Density, mean nearest-neighbour distance and formation energy for a set of crystals of space group Pnma

We calculated the density, mean nearest-neighbour distance and formation energy of 12 crystals of space group Pnma with SevenNet-l3i5, using SevenNet. The results are collected in the table. The mean atomic mass is given by the formula of each crystal and was not computed.

```
crystal  mean atomic mass (u)  density (g/cm³)  mean nearest-neighbour distance (Å)  formation energy (eV/atom)
Li2HClO                 13.27              1.4                                1.656                      −1.681
SrH2                    29.88              3.3                                2.468                      −0.530
CaF2                    26.02              3.3                                2.334                      −3.922
HfTeO5                  55.16              4.8                                1.859                      −1.884
FeB                     33.33              6.9                                1.959                      −0.425
TiNiGe                  59.73              7.1                                2.452                      −0.715
CdSnO3                  55.82              7.3                                2.134                      −1.403
Ni2Si                   48.49              7.3                                2.322                      −0.566
PdGe                    89.53              8.9                                2.512                      −0.455
Ru2Si                   76.74              9.6                                2.473                      −0.404
TiPtSi                  90.34             10.0                                2.490                      −1.019
Pt2Si                  139.41             15.3                                2.417                      −0.635
```

If one sorts the crystals by mean atomic mass, the density mostly increases along with it: a higher mean atomic mass tends to come with a higher density. Compare TiNiGe with Ni2Si. The mean atomic mass of TiNiGe is higher (59.73 u against 48.49 u), while its density is lower (7.1 g/cm³ against 7.3 g/cm³), contrary to the tendency. The volume per atom of TiNiGe is 14.0 Å³, that of Ni2Si only 11.0 Å³. This difference accounts for the lower density of TiNiGe, despite its heavier atoms, because density is the mean atomic mass divided by the volume per atom. No crystal in the table exceeds the density of Pt2Si, which is 15.3 g/cm³, and none falls below that of Li2HClO, which is 1.4 g/cm³. If we separate the 4 crystals that contain silicon from the rest, their mean density is 10.6 g/cm³, against 5.4 g/cm³ for the rest.